We calculated the work function and mean nearest-neighbour distance of 18 films with (10-10) faces with PBE, using CP2K 2026.2. The results are collected in the table.

```
crystal,crystal structure,film,work function (eV),mean nearest-neighbour distance (Å)
ZrTi2(10-10),P6/mmm,8.1 Å,3.4,2.743
Ti(10-10),hcp,5.1 Å,3.7,2.756
GeSn(10-10),NiAs type,7.1 Å,4.1,2.910
AlB2P3(10-10),–,"8 Å, Al at the surface",4.1,2.024
CuSn(10-10),–,"7 Å, Sn at the surface",4.2,2.574
AlCu2Sn(10-10),–,"7 Å, Al at the surface",4.2,2.501
AlNi(10-10),R-3m,3.9 Å,4.3,2.406
WN(10-10),wurtzite,7.5 Å,4.4,1.977
PtTe2(10-10),–,"10 Å, Te at the surface",4.5,2.699
Ta2WAsN2(10-10),–,"9 Å, As at the surface",4.6,2.163
NiTe2(10-10),–,"10 Å, Te at the surface",4.7,2.543
PdTe2(10-10),–,"10 Å, Te at the surface",4.7,2.686
Al7Ga2Pt6(10-10),–,"11 Å, Ga at the surface",4.7,2.487
MoC(10-10),–,"8 Å, C at the surface",4.8,2.134
Ta3Mo3As2N4(10-10),–,"8 Å, As at the surface",4.8,2.231
NiSb(10-10),NiAs type,3.4 Å,4.9,2.586
Cu2AuSn(10-10),–,"7 Å, Au at the surface",4.9,2.554
Pt(10-10),hcp,12.0 Å,5.6,2.744
```

We see no clear connection between the work function and the mean nearest-neighbour distance of these crystals. If we separate the 3 crystals that contain platinum from the rest, their mean work function is 4.9 eV, against 4.4 eV for the rest. The largest work function in the table belongs to Pt(10-10), at 5.6 eV. The smallest belongs to ZrTi2(10-10), at 3.4 eV.